Calculated density of states near the Fermi level, mean nearest-neighbour distance and density of crystals of four elements

This table holds calculated density of states near the Fermi level, mean nearest-neighbour distance and density for 16 crystals of four elements. The method is rVV10, and the program is the unnamed code. Unlike the other columns, mean atomic mass is taken from the formula rather than calculated.

| crystal | DOS within 0.2 eV of the Fermi level (states/eV per atom) | mean atomic mass (u) | mean nearest-neighbour distance (Å) | density (g/cm³) |
|---|---|---|---|---|
| TaCrTe2Se2 (P-6m2) | 0.75 | 107.68 | 2.6760 | 7.248 |
| In2GeTe2S2 (R3m) | 0.59 | 88.80 | 2.7637 | 5.454 |
| TiSi3SnC3 (P3m1) | 0.35 | 35.86 | 2.0438 | 4.358 |
| Si2GeSnC2 (P3m1) | 0.32 | 45.26 | 2.0694 | 4.689 |
| NbSi3Ge2C2 (P3m1) | 0.37 | 43.31 | 2.1573 | 4.595 |
| TaSi3Ge2C2 (P3m1) | 0.36 | 54.31 | 2.1538 | 5.745 |
| TaSi4Ge2C3 (P3m1) | 0.30 | 47.46 | 2.1015 | 5.356 |
| TiRuPb2O6 (P4/mmm) | 0.35 | 65.93 | 2.1436 | 8.632 |
| HfTiTe2Se2 (P3m1) | 0.36 | 106.58 | 2.7151 | 6.534 |
| Zr2AlRh4Pb (R-3m) | 0.65 | 103.53 | 2.6798 | 9.824 |
| GeSnPb3C3 (P3m1) | 0.23 | 106.12 | 2.3559 | 7.942 |
| LiAgTcCl6 (R3) | 1.21 | 47.17 | 2.4171 | 3.547 |
| Ga2GeTe2Se2 (R-3m) | 0.50 | 89.32 | 2.7365 | 5.761 |
| CdGe2SnO5 (P3m1) | 0.10 | 50.71 | 2.1331 | 5.585 |
| ZrSi3Ge2C2 (P3m1) | 0.32 | 43.10 | 2.1360 | 4.571 |
| InSnPBr (R3m) | 0.46 | 86.10 | 2.8954 | 5.110 |

The highest density of states near the Fermi level belongs to LiAgTcCl6 (1.21 states/eV per atom), the lowest to CdGe2SnO5 (0.10 states/eV per atom). By and large, the crystals with the higher density of states near the Fermi level are also those with the larger mean nearest-neighbour distance. Compare LiAgTcCl6 with InSnPBr. With 1.21 states/eV per atom, LiAgTcCl6 has the higher density of states near the Fermi level (against 0.46 states/eV per atom), yet its mean nearest-neighbour distance of 2.4171 Å is smaller than the 2.8954 Å of InSnPBr. TiSi3SnC3 likewise runs against the trend. Its density of states near the Fermi level of 0.35 states/eV per atom is higher than the 0.23 states/eV per atom of GeSnPb3C3, while its mean nearest-neighbour distance of 2.0438 Å is smaller than the 2.3559 Å of GeSnPb3C3. The 9 entries that contain germanium average 0.34 states/eV per atom in density of states near the Fermi level, against 0.59 states/eV per atom for all other entries.